Crystals of three elements compared by formation energy, volume per atom, density and maximum zone-centre phonon frequency without LO shift

Each row is one of 9 crystals of three elements. The columns give formation energy, volume per atom, density and maximum zone-centre phonon frequency without LO shift. Every value was calculated with MACE-MPA-0, using MACE.

| crystal | formation energy (eV/atom) | volume per atom (Å³) | density (g/cm³) | max. phonon at Γ, no LO shift (cm⁻¹) |
|---|---|---|---|---|
| Sr4LiMg (I422) | -0.006 | 43.21 | 2.4 | 221 |
| FeNi2Sn3 (Cmmm) | -0.132 | 17.53 | 8.4 | 241 |
| Hf2Al3Cu (Cm) | -0.400 | 16.92 | 8.2 | 398 |
| Ca2GeO4 (P6_3mc) | -2.442 | 15.28 | 3.4 | 913 |
| LaLuO3 (R-3c) | -3.687 | 14.75 | 8.1 | 633 |
| TiWSi2 (Imm2) | -0.265 | 14.51 | 8.2 | 281 |
| Si2CO6 (C222) | -2.218 | 11.83 | 2.6 | 1206 |
| Al2Ni3Cu (P4/mmm) | -0.457 | 11.80 | 6.9 | 319 |
| ZrMoN2 (R-3m) | -0.900 | 11.31 | 7.9 | 430 |

Sorting by formation energy roughly reverses the order by maximum zone-centre phonon frequency without LO shift. The crystals with a higher formation energy mostly show a lower maximum zone-centre phonon frequency without LO shift. The trend fails for Si2CO6 and LaLuO3. By formation energy, Si2CO6 is ahead: -2.218 eV/atom against -3.687 eV/atom. By maximum zone-centre phonon frequency without LO shift, the result is higher for Si2CO6: 1206 cm⁻¹ against 633 cm⁻¹.

The maximum zone-centre phonon frequency without LO shift spans from 221 cm⁻¹ for Sr4LiMg to 1206 cm⁻¹ for Si2CO6. Split the table by whether the crystals contain oxygen. The 3 that do average 917 cm⁻¹ in maximum zone-centre phonon frequency without LO shift. The rest average 315 cm⁻¹.